## Table: lattice parameter a and density for crystals of space group I-42d that contain sulfur

Below are 13 crystals of space group I-42d that contain sulfur with their lattice parameter a and density, as calculated in UPET 0.3.1 with PET-OMat-S+D3(BJ). Keep in mind that the mean atomic mass is worked out from the formula alone.

```
crystal   a (Å)  density (g/cm³)  mean atomic mass (u)
LiAlS2   5.4897             2.13                    25
LiBS2    5.3195             2.39                    20
SiS2     5.4191             2.39                    31
TiS2     5.3365             2.65                    37
LiInS2   5.6390             3.49                    46
AlCuS2   5.2690             3.56                    39
AlAgS2   5.6940             3.97                    50
CuBS2    4.9629             4.19                    35
GaCuS2   5.3064             4.45                    49
CuInS2   5.4998             4.82                    61
AgBS2    5.4324             4.83                    46
InAgS2   5.8731             4.91                    72
Cd2SeS   5.9956             5.19                    84
```

The lattice parameter a ranges from 4.9629 Å for CuBS2 up to 5.9956 Å for Cd2SeS. There is a rough trend that the mean atomic mass is higher where the lattice parameter a is larger. The trend breaks for LiAlS2 and GaCuS2. LiAlS2 has a lattice parameter a of 5.4897 Å and GaCuS2 one of 5.3064 Å, yet the mean atomic mass is 25 u for LiAlS2 and 49 u for GaCuS2, so lower for LiAlS2. The lattice parameter a hardly differs between LiBS2 (5.3195 Å) and GaCuS2 (5.3064 Å). The mean atomic mass does, though: 20 u for LiBS2, 49 u for GaCuS2.